The maximum zone-centre phonon frequency without LO shift and estimated Vickers hardness shown for the following 8 crystals that contain antimony were obtained by calculation, with PBEsol as the method and the unnamed code as the code.

```
crystal             max. phonon at Γ, no LO shift (cm⁻¹)  estimated Vickers hardness (GPa)
Al7Sb6As (R3m)                                     352.2                               4.5
Al3SbAs2 (P3m1)                                    367.2                               5.3
Al6SbAs5 (P3m1)                                    381.2                               5.6
B4SbAsP2 (Cm)                                      767.7                              19.0
AlGa3Sb2As2 (Cmm2)                                 329.6                               5.3
Al5Sb4As (I-4)                                     326.4                               4.6
Al2GaInSb4 (P-4m2)                                 322.8                               4.1
Ga4SbAsP2 (I-42m)                                  332.6                               6.6
```

Of all entries, Al2GaInSb4 shows the lowest maximum zone-centre phonon frequency without LO shift, 322.8 cm⁻¹, while B4SbAsP2 shows the highest, 767.7 cm⁻¹. In most cases, a crystal whose maximum zone-centre phonon frequency without LO shift is higher also has a higher estimated Vickers hardness. One exception is Al7Sb6As. Its maximum zone-centre phonon frequency without LO shift of 352.2 cm⁻¹ is higher than the 329.6 cm⁻¹ of AlGa3Sb2As2, but its estimated Vickers hardness, 4.5 GPa, is lower than that of AlGa3Sb2As2, 5.3 GPa.